## Calculated change in volume per atom and distance to the site's neighbours of point defects in crystals that contain oxygen

This table collects the calculated change in volume per atom and distance to the site's neighbours of 7 point defects in crystals that contain oxygen. The unnamed code serves for all calculations, which use PBEsol.

| crystal | crystal structure | defect | change in volume (%) | mean distance to neighbours (Å) |
|---|---|---|---|---|
| Ti2MnCdO6 | Pc | In-doped, cell of 40 atoms | −0.7 | 2.347 |
| AlGa2InO6 | R3 | Ge-doped, cell of 40 atoms | 1.2 | 1.993 |
| InCuO2 | R-3m | 3.12% S | 1.7 | 1.994 |
| V2Mn2O7 | C2/m | P-doped, cell of 33 atoms | 2.0 | 2.275 |
| KNaLi6Pb2O8 | P1 | Mg-doped, cell of 36 atoms | 2.4 | 1.954 |
| HfTi2WO8 | Pmm2 | V-doped, cell of 24 atoms | 4.4 | 1.926 |
| LiO | P6_3/mmc | 25% As | 28.9 | 1.735 |

The distance to the site's neighbours and the change in volume per atom run in opposite directions: where the distance to the site's neighbours is larger, the change in volume per atom is usually smaller. P-doped V2Mn2O7 and Ge-doped AlGa2InO6 illustrate a departure: the distance to the site's neighbours is 2.275 Å for P-doped V2Mn2O7 and 1.993 Å for Ge-doped AlGa2InO6, but the change in volume per atom of P-doped V2Mn2O7 (2.0 %) is larger than that of Ge-doped AlGa2InO6 (1.2 %). LiO with 25% As has the largest change in volume per atom in the table (28.9 %), and In-doped Ti2MnCdO6 has the smallest change in volume per atom (−0.7 %).